Table of mean nearest-neighbour distance and density for crystals of space group Pm-3m

For 17 crystals of space group Pm-3m, the mean nearest-neighbour distance and density below were calculated with MS2 using GPAW. Mean atomic masses follow from the formulas, not from the calculations.

\begin{tabular}{lrrr}
\hline
crystal & mean nearest-neighbour distance (Å) & density (g/cm³) & mean atomic mass (u) \\
\hline
Bi & 3.2158 & 10.4 & 209.0 \\
Sn & 3.0245 & 7.1 & 118.7 \\
In & 2.9984 & 7.1 & 114.8 \\
Te & 3.1333 & 6.9 & 127.6 \\
Ga3AlN4 & 2.0995 & 6.6 & 36.5 \\
Ga4C & 2.3324 & 6.0 & 58.2 \\
Ca3PbO & 2.6254 & 5.0 & 68.7 \\
GaAl3N4 & 2.0520 & 5.0 & 25.8 \\
LaB6 & 1.8516 & 4.8 & 29.1 \\
BaB6 & 1.9419 & 4.4 & 28.9 \\
SrB6 & 1.8944 & 3.5 & 21.8 \\
Na4HI3 & 3.1340 & 3.2 & 59.2 \\
Ca3SiO & 2.5474 & 2.6 & 32.9 \\
CaB6 & 1.8637 & 2.5 & 15.0 \\
SrP6 & 2.3255 & 2.2 & 39.1 \\
Na4H3I & 2.8149 & 2.1 & 27.7 \\
NaLi3H4 & 2.1208 & 1.0 & 6.0 \\
\hline
\end{tabular}

The density ranges from 1.0 g/cm³ for NaLi3H4 to 10.4 g/cm³ for Bi. As a rule, the mean atomic mass is higher where the density is higher. Against this, GaAl3N4 has a higher density than SrP6 (5.0 g/cm³ against 2.2 g/cm³) but a lower mean atomic mass (25.8 u against 39.1 u). Compared with GaAl3N4, SrP6 has heavier atoms yet a lower density. The cause is its larger volume per atom, 29.376 Å³ against 8.640 Å³. Of the crystals, 3 contain sodium. Their mean density is 2.1 g/cm³, against 5.3 g/cm³ for the rest.